**Calculated formation energy, mean nearest-neighbour distance and density of crystals that contain vanadium**

The following table contains the formation energy, mean nearest-neighbour distance and density of 9 crystals that contain vanadium. None of the values are measured. They were obtained from calculations with SOGGA in VASP. Unlike the other columns, the mean atomic mass is not calculated but is fixed by the chemical formula.

```
crystal            formation energy (eV/atom)  mean nearest-neighbour distance (Å)  density (g/cm³)  mean atomic mass (u)
Nb2VNi (Ama2)                          −0.067                                 2.50             8.39                    74
V4Pd5Pt3 (C2)                          −0.428                                 2.64            13.23                   110
NbV5Ni2 (P-4m2)                        −0.122                                 2.39             7.53                    58
TiVCN (P4mm)                           −1.146                                 2.06             5.74                    31
VRu3 (Cu3Au type)                      −0.066                                 2.65            11.17                    89
YVO4 (I4_1/a)                          −3.035                                 1.83             4.88                    34
VIr3 (Cu3Au type)                      −0.494                                 2.68            19.22                   157
Nb5VNi2 (P-4m2)                        −0.062                                 2.53             8.63                    79
V3Ni (Pm-3n)                           −0.169                                 2.37             7.20                    53
```

In this set, VIr3 stands at the top in mean nearest-neighbour distance, with 2.68 Å, and YVO4 at the bottom, with 1.83 Å. As a rule, though not without exceptions, the crystals whose mean nearest-neighbour distance is larger are also those whose density is higher. Not every pair follows this rule. With 2.65 Å against 2.64 Å, VRu3 has a larger mean nearest-neighbour distance than V4Pd5Pt3, but its density is lower: 11.17 g/cm³ compared with 13.23 g/cm³. Little separates VRu3 and VIr3 in mean nearest-neighbour distance (2.65 Å and 2.68 Å), but their density clearly differs, at 11.17 g/cm³ and 19.22 g/cm³ respectively.